### Results table: maximum zone-centre phonon frequency without LO shift and volume per atom of crystals of space group Pnma

Below are 7 crystals of space group Pnma with their maximum zone-centre phonon frequency without LO shift and volume per atom, as calculated using UPET 0.3.1 with PET-OMat-S+D3(BJ).

```
crystal  max. phonon at Γ, no LO shift (cm⁻¹)  volume per atom (Å³)
BaBr2                                     133                34.060
Sb2Te3                                    167                31.801
Sb2Se3                                    214                26.406
Sb2S3                                     324                23.385
HgO                                       559                16.935
HfPtSi                                    401                15.708
LuCrO3                                    672                10.748
```

At the top of the volume per atom range sits BaBr2 with 34.060 Å³. At the bottom is LuCrO3 with 10.748 Å³. Where maximum zone-centre phonon frequency without LO shift is higher, volume per atom is usually smaller. Against the tendency, HgO shows a higher maximum zone-centre phonon frequency without LO shift than HfPtSi (559 cm⁻¹ vs. 401 cm⁻¹), while its volume per atom is larger (16.935 Å³ vs. 15.708 Å³). Splitting the table, the 3 crystals that contain antimony average 27.197 Å³ in volume per atom, while the remaining ones average 19.363 Å³.